For 9 crystals of three elements, the table lists the maximum zone-centre phonon frequency without LO shift, shear modulus and elastic constant C12 as computed with PET-OMat-S. I ran all calculations in UPET 0.3.1.

| crystal | max. phonon at Γ, no LO shift (cm⁻¹) | shear modulus (GPa) | C12 (GPa) |
|---|---|---|---|
| NbAlC2 (R-3m) | 713.6 | 130.2 | 111.63 |
| BeHgS2 (P3m1) | 580.0 | 28.9 | 40.74 |
| Gd3AlGe (Pm-3m) | 320.4 | 54.6 | -2.35 |
| CoNi2Pt (R-3m) | 282.6 | 97.7 | 151.43 |
| InNi2Cu (I4/mmm) | 241.4 | 56.4 | 99.66 |
| SrCa2As2 (P-3m1) | 207.2 | 20.6 | 28.78 |
| Ag2RhIr (P3m1) | 207.1 | 59.6 | 127.54 |
| CuPdSn (I4/mmm) | 199.2 | 34.6 | 87.94 |
| CsBaI3 (cubic perovskite) | 111.5 | 3.5 | 2.95 |

As a rule, though not without exceptions, the crystals with a higher elastic constant C12 are also those whose shear modulus is higher. Compare BeHgS2 and Gd3AlGe. The elastic constant C12 of BeHgS2 is higher (40.74 GPa against -2.35 GPa), but its shear modulus is lower (28.9 GPa against 54.6 GPa), contrary to the tendency. I find the highest shear modulus for NbAlC2 and the lowest for CsBaI3, at 130.2 GPa and 3.5 GPa respectively.